## Calculated net spin moment per atom and density of states near the Fermi level of films that contain iron

Collected here are the net spin moment per atom and density of states near the Fermi level of 13 films that contain iron, as obtained from PBE calculations in VASP. Relaxed structures were taken from a prior step with PBEsol.

| crystal | crystal structure | film | net moment per atom (μB) | DOS within 0.2 eV of the Fermi level (states/eV per atom) |
|---|---|---|---|---|
| GaFe3(110) | – | 8 Å, Fe at the surface | 1.683 | 0.924 |
| AlFe3(111) | Cu3Au type | 4.2 Å | 1.778 | 1.105 |
| TlFeNiS2(100) | I-4m2 | 5.5 Å | 0.060 | 0.514 |
| AlFe(110) | CsCl type | 4.0 Å | 1.026 | 1.014 |
| FeB(001) | Pnma | 4.0 Å | 0.994 | 0.388 |
| Cd3Fe2O5(001) | – | 12 Å, Fe at the surface | 0.823 | 0.824 |
| Fe2MoB4(001) | – | 12 Å, Fe at the surface | 0.320 | 0.486 |
| Fe3Ge(111) | Cu3Au type | 4.1 Å | 1.702 | 1.031 |
| MgFe2O3(001) | I4/mmm | 19.3 Å | 1.327 | 0.479 |
| FeGe(10-10) | – | 7 Å, Ge at the surface | 0.794 | 0.821 |
| FeCoNi(010) | Imm2 | 5.3 Å | 1.758 | 1.248 |
| TaFe2MoSi4(001) | – | 9 Å, Ta at the surface | 0.151 | 0.684 |
| RbFe2As2(101) | I4/mmm | 7.2 Å | 0.635 | 0.746 |

A tendency can be seen for the net spin moment per atom to be larger in crystals whose density of states near the Fermi level is higher. For FeGe(10-10) and MgFe2O3(001) the tendency does not hold. With 0.821 states/eV per atom, the density of states near the Fermi level of FeGe(10-10) is higher than the 0.479 states/eV per atom of MgFe2O3(001), yet its net spin moment per atom, 0.794 μB, is smaller than 1.327 μB. Close in density of states near the Fermi level (0.486 states/eV per atom and 0.479 states/eV per atom), the crystals Fe2MoB4(001) and MgFe2O3(001) are far apart in net spin moment per atom, at 0.320 μB and 1.327 μB.